## Crystals of space group Pm-3m that contain selenium: volume per atom, density and formation energy

The volume per atom, density and formation energy tabulated here were calculated for 11 crystals of space group Pm-3m that contain selenium. The calculations used PBEsol and were run in VASP 6.6.1. The mean atomic mass listed here requires no calculation beyond averaging the atomic masses in the formula.

| crystal | volume per atom (Å³) | density (g/cm³) | formation energy (eV/atom) | mean atomic mass (u) |
|---|---|---|---|---|
| MgPb3Se4 | 26.835 | 7.44 | -0.64 | 120 |
| BaPb3Se4 | 30.186 | 7.39 | -0.89 | 134 |
| SrPb3Se4 | 28.858 | 7.37 | -0.92 | 128 |
| CaPb3Se4 | 27.792 | 7.30 | -0.91 | 122 |
| Y3BiSe4 | 24.644 | 6.67 | -1.35 | 99 |
| Ge4Te3Se | 24.736 | 6.31 | -0.10 | 94 |
| Ba3PbSe4 | 33.549 | 5.79 | -1.67 | 117 |
| Sn4SeS3 | 24.401 | 5.53 | -0.44 | 81 |
| CaSn3Se3S | 25.537 | 5.41 | -0.85 | 83 |
| Ca3VSe4 | 23.372 | 4.33 | -1.53 | 61 |
| Ca3SnSe | 31.379 | 3.36 | -0.97 | 64 |

Crystals with a higher density tend, on the whole, to have a higher mean atomic mass as well. MgPb3Se4 and SrPb3Se4 illustrate an exception: the density of MgPb3Se4 (7.44 g/cm³) is higher than that of SrPb3Se4 (7.37 g/cm³), but the mean atomic mass of MgPb3Se4 (120 u) is lower than that of SrPb3Se4 (128 u). To obtain density in g/cm³, the mean atomic mass in u is divided by the volume per atom in Å³ and the quotient multiplied by 1.6605.